**Table of density of states near the Fermi level, transverse speed of sound and lattice parameter a for crystals of the Cu3Au type**

Using Quantum ESPRESSO with PBE, we computed density of states near the Fermi level, transverse speed of sound and lattice parameter a for 7 crystals of the Cu3Au type. The values follow.

| crystal | DOS within 0.2 eV of the Fermi level (states/eV per atom) | transverse speed of sound (km/s) | a (Å) |
|---|---|---|---|
| VZn3 | 0.50 | 3.0 | 3.8188 |
| FeIr3 | 1.14 | 2.9 | 3.8262 |
| Al3Ni | 0.47 | 2.9 | 3.8433 |
| FePd3 | 0.83 | 2.5 | 3.8912 |
| AgMo3 | 0.63 | 2.9 | 3.9955 |
| Pt3Sn | 0.30 | 1.8 | 4.0604 |
| LaTl3 | 0.57 | 1.4 | 4.9015 |

A larger lattice parameter a mostly goes with a lower transverse speed of sound. One case against the tendency is AgMo3 versus FePd3: lattice parameter a 3.9955 Å against 3.8912 Å, but transverse speed of sound 2.9 km/s against 2.5 km/s, so the transverse speed of sound of AgMo3 is higher. VZn3 shows the highest transverse speed of sound here (3.0 km/s), while LaTl3 shows the lowest (1.4 km/s).